# Calculated refractive index and minimum direct gap for crystals of two elements

Using Quantum ESPRESSO and the PBE method, we computed the refractive index and minimum direct gap for 13 crystals of two elements, and the table gathers them in one place.

\begin{tabular}{lrrr}
\hline
crystal & structure & long-wavelength refractive index & minimum direct gap (eV) \\
\hline
SiO2 & P4\_12\_12 & 1.495 & 5.5 \\
SrF2 & Pnma & 1.538 & 7.0 \\
NaO & P-62m & 1.578 & 2.2 \\
CsBr & rock salt & 1.583 & 4.3 \\
TlF & zinc blende & 1.763 & 3.2 \\
TlI & zinc blende & 1.855 & 2.8 \\
MgH2 & rutile & 1.993 & 4.6 \\
MgH2 & Pbcn & 2.017 & 3.8 \\
Na2Te & antifluorite & 2.080 & 2.0 \\
ZrO2 & P4\_2/nmc & 2.339 & 4.1 \\
Li3P & P6\_3/mmc & 2.622 & 2.1 \\
AgI & rock salt & 2.732 & 2.3 \\
GaN & NiAs type & 3.074 & 1.4 \\
\hline
\end{tabular}

- There is a general tendency in the table for a higher refractive index to go along with a smaller minimum direct gap.
- The tendency does not hold everywhere. Compared with NaO, ZrO2 has a higher refractive index (2.339 against 1.578) but a larger minimum direct gap (4.1 eV against 2.2 eV).
- The minimum direct gap ranges from 1.4 eV for GaN up to 7.0 eV for SrF2.